Calculated density, Young's modulus and volume per atom of crystals of space group Pm

We calculated the density, Young's modulus and volume per atom for 16 crystals of space group Pm using PET-MAD-S 1.6 in UPET 0.3.1, and the results are gathered in the table.

| crystal | density (g/cm³) | Young's modulus (GPa) | volume per atom (Å³) |
|---|---|---|---|
| ZnHg3Te2Se2 | 7.305 | 40.4 | 30.697 |
| AlGaIn2SbAs3 | 5.180 | 75.1 | 26.961 |
| AlGa2InSbAs3 | 5.074 | 83.6 | 25.683 |
| Zr2As3S12N | 2.953 | 27.2 | 25.175 |
| SiGePb4C2 | 7.965 | 64.0 | 24.848 |
| Al2GaIn3As4P2 | 4.651 | 85.7 | 24.689 |
| Al2InBAs4 | 4.620 | 112.3 | 21.532 |
| Zr3TaSi2Ge2 | 7.786 | 200.1 | 17.491 |
| Si3GeSnC3 | 4.239 | 140.3 | 15.259 |
| Hf2Ge3SnN8 | 6.598 | 101.0 | 14.483 |
| AlGa3In4AsN7 | 6.278 | 176.2 | 14.356 |
| NbAl3Cu3Mo | 6.739 | 169.8 | 14.183 |
| Hf2SiGe3N8 | 6.326 | 86.3 | 13.406 |
| ScInN2 | 6.537 | 296.3 | 11.925 |
| Si4GePbN8 | 5.022 | 206.8 | 11.908 |
| TaNbC2 | 11.023 | 323.4 | 11.219 |

Crystals with a larger volume per atom tend to have a lower Young's modulus, though the trend has exceptions. A case that breaks the pattern is Zr3TaSi2Ge2. Its volume per atom of 17.491 Å³ is larger than the 13.406 Å³ of Hf2SiGe3N8, and yet its Young's modulus, at 200.1 GPa, is higher than the 86.3 GPa of Hf2SiGe3N8. The highest Young's modulus in the table belongs to TaNbC2, at 323.4 GPa. At the other end, Zr2As3S12N has the lowest Young's modulus, at 27.2 GPa.